Each of the 10 films that contain rhodium in the table was calculated with r2SCAN using VASP 6.6.1, and the columns give their work function and density of states near the Fermi level. The crystal structures used here had been relaxed beforehand with PBEsol.

| crystal | crystal structure | film | work function (eV) | DOS within 0.2 eV of the Fermi level (states/eV per atom) |
|---|---|---|---|---|
| BaRh2As2(101) | I4/mmm | 7.7 Å | 3.8 | 0.3 |
| Co4Rh(110) | I4/m | 4.0 Å | 4.2 | 0.9 |
| RhGe(100) | Pnma | 8.5 Å | 4.7 | 0.6 |
| Al2RhRu(110) | P4/mmm | 6.3 Å | 4.8 | 0.7 |
| RhRu2(001) | Cmcm | 4.3 Å | 5.1 | 1.4 |
| Li4RhH4(001) | I4/m | 4.1 Å | 3.0 | 0.2 |
| RhRu(100) | C2 | 5.7 Å | 4.7 | 1.2 |
| NiRhAs(100) | P4/nmm | 7.1 Å | 4.8 | 0.6 |
| Al3Rh(110) | P4/mmm | 8.0 Å | 4.6 | 0.5 |
| RhRu5(100) | C2/m | 13.1 Å | 5.2 | 1.2 |

The work function and the density of states near the Fermi level go roughly hand in hand: a larger work function usually comes with a higher density of states near the Fermi level. RhGe(100) and Co4Rh(110) go against this trend. RhGe(100) has the larger work function of the two (4.7 eV against 4.2 eV), yet its density of states near the Fermi level, 0.6 states/eV per atom, is lower than that of Co4Rh(110), 0.9 states/eV per atom. One more exception involves Al2RhRu(110) and RhRu(100). If we compare the two, the work function of Al2RhRu(110) is larger, 4.8 eV against 4.7 eV. Its density of states near the Fermi level, however, is lower: 0.7 states/eV per atom for Al2RhRu(110) and 1.2 states/eV per atom for RhRu(100). The largest work function in the table belongs to RhRu5(100) (5.2 eV), the smallest to Li4RhH4(001) (3.0 eV).